The data set covers 16 crystals of three elements. Their maximum zone-centre phonon frequency without LO shift and mean nearest-neighbour distance are computed values, from PBEsol calculations run in GPAW 26.7.0.

| crystal | max. phonon at Γ, no LO shift (cm⁻¹) | mean nearest-neighbour distance (Å) |
|---|---|---|
| LiCdPd2 (Heusler) | 356.1 | 2.70 |
| Cd2AsBr (P3m1) | 210.5 | 2.62 |
| GaBAs2 (R3m) | 639.7 | 2.18 |
| Na4H3F (P4/mmm) | 894.8 | 2.35 |
| Li2CdPt (F-43m) | 373.5 | 2.72 |
| MgZn3S4 (P3m1) | 388.7 | 2.33 |
| HgZnTe2 (R3m) | 175.6 | 2.67 |
| Pb2SeS (Pmm2) | 91.5 | 2.99 |
| PtGeO3 (Cc) | 679.7 | 1.92 |
| Sn3Se2S (P-3m1) | 199.7 | 2.92 |
| Na2LiS3 (Amm2) | 459.0 | 2.45 |
| ZnCuP (half-Heusler) | 223.5 | 2.42 |
| ZrPbN2 (R-3m) | 545.9 | 2.34 |
| NbAg2Rh (P4/mmm) | 220.5 | 2.64 |
| Hf2GeSn (R3m) | 222.1 | 2.75 |
| TiGeO4 (F-43m) | 1033.8 | 1.76 |

Across the set, mean nearest-neighbour distance ranges from 1.76 Å for TiGeO4 to 2.99 Å for Pb2SeS. Crystals with a higher maximum zone-centre phonon frequency without LO shift generally have a smaller mean nearest-neighbour distance, although the pattern is not without exceptions. The trend does not hold for Li2CdPt and Cd2AsBr. Although Li2CdPt has the higher maximum zone-centre phonon frequency without LO shift of the two (373.5 cm⁻¹ versus 210.5 cm⁻¹), its mean nearest-neighbour distance of 2.72 Å is larger than that of Cd2AsBr (2.62 Å).